**Calculated density and volume per atom of crystals that contain aluminium**

This table gives the density and volume per atom of 11 crystals that contain aluminium. The figures were calculated, using PBEsol within VASP 6.6.1. The mean atomic mass is simply read off from the formula of each crystal, not obtained from the calculations.

| crystal | structure | density (g/cm³) | mean atomic mass (u) | volume per atom (Å³) |
|---|---|---|---|---|
| Al2Ga3Sb5 | R3m | 5.0 | 87.19 | 28.884 |
| AlIn4SbAs4 | Cm | 5.3 | 90.77 | 28.337 |
| YAlInN3 | P4mm | 6.3 | 45.45 | 12.071 |
| Al2In4SbAs5 | Cm | 5.1 | 84.13 | 27.337 |
| Al3InAs2P2 | Pm | 3.7 | 50.94 | 22.811 |
| YAlIn2N4 | I4/mmm | 6.9 | 50.19 | 12.125 |
| AlCo2SiGe2 | P-4m2 | 6.3 | 53.03 | 13.895 |
| GaAlP2 | Ima2 | 3.2 | 39.66 | 20.297 |
| Al3Ni | P2_1/m | 4.1 | 34.91 | 14.176 |
| AlAs | R-3m | 3.6 | 50.95 | 23.756 |
| Al2GaInN4 | P3m1 | 5.1 | 36.82 | 11.885 |

Of the crystals listed, Al2Ga3Sb5 has the largest volume per atom (28.884 Å³) and Al2GaInN4 the smallest (11.885 Å³). There is a tendency, rather than a strict rule, for a larger volume per atom to accompany a higher mean atomic mass. The trend does not hold for Al3Ni and YAlInN3. Although the volume per atom of Al3Ni is larger (14.176 Å³ against 12.071 Å³), its mean atomic mass of 34.91 u is lower than the 45.45 u of YAlInN3. Averaged over the 3 crystals that contain antimony, the volume per atom is 28.186 Å³. For the remaining crystals it is 16.377 Å³.